Minimum direct gap, ionisation energy and electron affinity across films that contain oxygen

What follows is a table of 7 films that contain oxygen, each given with its minimum direct gap, ionisation energy and electron affinity. None of these figures was measured: they come from calculations with r2SCAN+D4, carried out in VASP 6.6.1. The atomic positions and cell shapes come from a prior relaxation at the r2SCAN level.

```
crystal       crystal structure    film  minimum direct gap (eV)  ionisation energy (eV)  electron affinity (eV)
Cs2O(11-20)                R-3m   4.1 Å                    1.045                    1.95                   0.900
Bi2TeO2(101)             I4/mmm  11.4 Å                    1.082                    4.14                   3.287
BaCeO3(001)                Pnma  12.4 Å                    2.296                    5.32                   3.025
MgO(110)              rock salt  19.3 Å                    2.736                    4.83                   2.097
LaSO(110)                  Cmce  10.7 Å                    2.336                    3.81                   1.599
NaHO(010)                P2_1/m  10.1 Å                    3.385                    4.38                   1.105
SiO2(0001)               P3_221   7.3 Å                    4.364                    8.77                   4.445
```

Crystals with a higher ionisation energy tend, on the whole, to have a larger electron affinity as well. The tendency does not hold everywhere. For MgO(110), the ionisation energy is 4.83 eV, above the 4.14 eV of Bi2TeO2(101), but the electron affinity of MgO(110), 2.097 eV, is smaller than that of Bi2TeO2(101), 3.287 eV. Of all the entries, SiO2(0001) shows the largest electron affinity and Cs2O(11-20) the smallest: 4.445 eV against 0.900 eV.